The table below lists the calculated gap between filled and empty levels and maximum atomic spin moment of 7 ruthenium-doped crystals, obtained with PBEsol in VASP.

```
crystal  crystal structure                                                                 defect  gap between filled and empty levels (eV)  max. spin moment of an atom (μB)
NaRhO2                R-3m  Ru-doped, +0.75% biaxial strain in the (0001) plane, cell of 28 atoms                                       0.1                             0.632
Al2O3                 R-3c                                             Ru-doped, cell of 70 atoms                                       0.2                             0.788
ZnS                 P6_3mc                                             Ru-doped, cell of 48 atoms                                       0.0                             1.183
CuInS2               I-42d                                             Ru-doped, cell of 40 atoms                                       0.0                             1.571
SrTiO3              I4/mcm                                             Ru-doped, cell of 40 atoms                                       0.2                             3.199
V2Mn2O7               C2/m                                             Ru-doped, cell of 33 atoms                                       0.0                             4.117
MgMn4O6                P-1                                             Ru-doped, cell of 33 atoms                                       0.3                             4.123
```

Comparing gap between filled and empty levels with maximum atomic spin moment row by row, no consistent pattern appears. The maximum atomic spin moment ranges from 0.632 μB for Ru-doped NaRhO2 up to 4.123 μB for Ru-doped MgMn4O6.